# Ionisation energy, minimum direct gap and electron affinity for films that contain oxygen

For 9 films that contain oxygen, VASP calculations at the LDA level give the ionisation energy, minimum direct gap and electron affinity shown below. All crystal structures had first been relaxed with PBEsol.

| crystal | crystal structure | film | ionisation energy (eV) | minimum direct gap (eV) | electron affinity (eV) |
|---|---|---|---|---|---|
| Cd2SnO4(010) | Pbam | 10.0 Å | 6.290 | 0.662 | 5.63 |
| Y2TeO2(100) | I4/mmm | 7.8 Å | 3.156 | 0.828 | 2.33 |
| Th5Si5Se4O16(110) | – | 13 Å, Se at the surface | 5.657 | 1.497 | 4.16 |
| SnSiO4(010) | Cmmm | 6.4 Å | 7.855 | 1.647 | 6.23 |
| Y2SO2(11-20) | P-3m1 | 7.5 Å | 4.803 | 2.538 | 2.35 |
| HfSnO4(010) | Cmmm | 6.8 Å | 7.878 | 2.630 | 5.29 |
| ZrO2(100) | P4_2/nmc | 10.8 Å | 6.135 | 3.425 | 2.73 |
| SiGeO4(110) | C222_1 | 15.0 Å | 8.601 | 3.975 | 4.72 |
| ZrSiO4(001) | I4_1/a | 7.8 Å | 7.747 | 4.201 | 3.61 |

By and large, the crystals with the higher ionisation energy are also those with the larger electron affinity. Against this tendency, the ionisation energy of SiGeO4(110) exceeds that of Cd2SnO4(010) (8.601 eV against 6.290 eV), while its electron affinity is smaller: 4.72 eV against 5.63 eV. The electron affinity is largest for SnSiO4(010), at 6.23 eV, and smallest for Y2TeO2(100), at 2.33 eV. The 3 crystals that contain tin have a mean electron affinity of 5.72 eV. The others average 3.32 eV. For HfSnO4(010) and ZrSiO4(001), ionisation energy is nearly equal (7.878 eV against 7.747 eV), while electron affinity differs clearly (5.29 eV against 3.61 eV).